Mean nearest-neighbour distance and density of crystals that contain mercury from calculation

For 9 crystals that contain mercury, the mean nearest-neighbour distance and density listed here were calculated with rev-vdW-DF2, using VASP. Only the mean atomic mass was not calculated, since it follows directly from the formula.

| crystal | structure | mean atomic mass (u) | mean nearest-neighbour distance (Å) | density (g/cm³) |
|---|---|---|---|---|
| AuHg2 | P4/mmm | 199.38 | 2.91 | 13.4 |
| HgSe | Pnma | 139.78 | 2.55 | 8.5 |
| HgBr | rock salt | 140.25 | 3.08 | 8.0 |
| HgBr | I4/mmm | 140.25 | 2.62 | 7.6 |
| Hg2SO4 | P2/c | 71.03 | 1.70 | 6.9 |
| Cu2HgPbTe4 | I-42m | 130.66 | 2.66 | 6.9 |
| Zn3Hg2Te5 | I-4m2 | 123.53 | 2.72 | 6.5 |
| Zn3HgTe4 | R3m | 113.39 | 2.68 | 6.2 |
| HgSe4S | Pmn2_1 | 91.42 | 2.39 | 4.7 |

Crystals with a higher mean atomic mass mostly have a higher density as well. For Zn3HgTe4, the mean atomic mass of 113.39 u exceeds the 71.03 u of Hg2SO4, yet its density is lower, 6.2 g/cm³ against 6.9 g/cm³, contrary to the trend.

A larger volume per atom explains why Zn3HgTe4 is less dense than Hg2SO4: its atoms take up 30.574 Å³, against 17.047 Å³, while their mean mass is the higher. Across the table, the density is highest for AuHg2 (13.4 g/cm³) and lowest for HgSe4S (4.7 g/cm³).